## Crystals of three elements and their shear modulus and transverse speed of sound

The table that follows gathers 7 crystals of three elements together with their shear modulus and transverse speed of sound. The values are not measured but calculated, with WC as implemented in Quantum ESPRESSO.

| crystal | shear modulus (GPa) | transverse speed of sound (km/s) |
|---|---|---|
| KMgF3 (cubic perovskite) | 46.3 | 3.841 |
| CsAlO2 (Fd-3m) | 46.2 | 3.118 |
| HfRh3B (Pm-3m) | 111.5 | 3.035 |
| TaFeSb (half-Heusler) | 94.9 | 2.857 |
| VFeSb (half-Heusler) | 62.9 | 2.793 |
| LaRh3B (Pm-3m) | 71.5 | 2.674 |
| KCdF3 (cubic perovskite) | 21.9 | 2.321 |

The transverse speed of sound ranges from 2.321 km/s for KCdF3 to 3.841 km/s for KMgF3. I have looked for a pattern linking transverse speed of sound and shear modulus in these data and found none that is clear.